Crystals of two elements and their entropy at 298 K, c-axis thermal expansion coefficient at 300 K and Young's modulus

Listed here are 12 crystals of two elements with their entropy at 298 K, c-axis thermal expansion coefficient at 300 K and Young's modulus. The values come from calculations with r2SCAN, run in VASP 6.6.1.

<table>
<tr><th>crystal</th><th>structure</th><th>entropy at 298 K (J/(K·mol of atoms))</th><th>c-axis thermal expansion coefficient at 300 K (×10⁻⁶/K)</th><th>Young's modulus (GPa)</th></tr>
<tr><td>SiC</td><td>P6_3mc</td><td>8.1</td><td>2.4</td><td>472</td></tr>
<tr><td>SiC</td><td>wurtzite</td><td>8.2</td><td>2.4</td><td>469</td></tr>
<tr><td>WSi2</td><td>P6_222</td><td>22.1</td><td>5.0</td><td>402</td></tr>
<tr><td>MoP</td><td>NiAs type</td><td>23.4</td><td>5.0</td><td>384</td></tr>
<tr><td>MoP</td><td>WC type</td><td>20.6</td><td>4.8</td><td>363</td></tr>
<tr><td>AlN</td><td>R3m</td><td>9.5</td><td>2.7</td><td>333</td></tr>
<tr><td>TaPt</td><td>P4/mmm</td><td>38.1</td><td>5.3</td><td>325</td></tr>
<tr><td>TaRh</td><td>P4/mmm</td><td>38.1</td><td>2.9</td><td>235</td></tr>
<tr><td>InP</td><td>wurtzite</td><td>31.8</td><td>4.6</td><td>88</td></tr>
<tr><td>Mg2Ge</td><td>P4/nmm</td><td>32.9</td><td>10.4</td><td>84</td></tr>
<tr><td>InAs</td><td>wurtzite</td><td>38.5</td><td>5.5</td><td>73</td></tr>
<tr><td>InAu2</td><td>I4/mmm</td><td>52.5</td><td>14.4</td><td>37</td></tr>
</table>

- InAu2 shows the highest entropy at 298 K in the table (52.5 J/(K·mol of atoms)), while SiC (P6_3mc) shows the lowest (8.1 J/(K·mol of atoms)).
- In most cases, a crystal whose Young's modulus is higher has a lower entropy at 298 K.
- WSi2 runs against this tendency: its Young's modulus of 402 GPa is higher than that of AlN (333 GPa), yet its entropy at 298 K, 22.1 J/(K·mol of atoms), is higher than the 9.5 J/(K·mol of atoms) of AlN.
- In the comparison of TaPt with InP, too, the tendency does not hold. With 325 GPa, TaPt has the higher Young's modulus of the two (InP: 88 GPa), yet its entropy at 298 K of 38.1 J/(K·mol of atoms) is higher than the 31.8 J/(K·mol of atoms) found for InP.
- The 3 crystals that contain silicon have a mean entropy at 298 K of 12.8 J/(K·mol of atoms). The others average 31.7 J/(K·mol of atoms).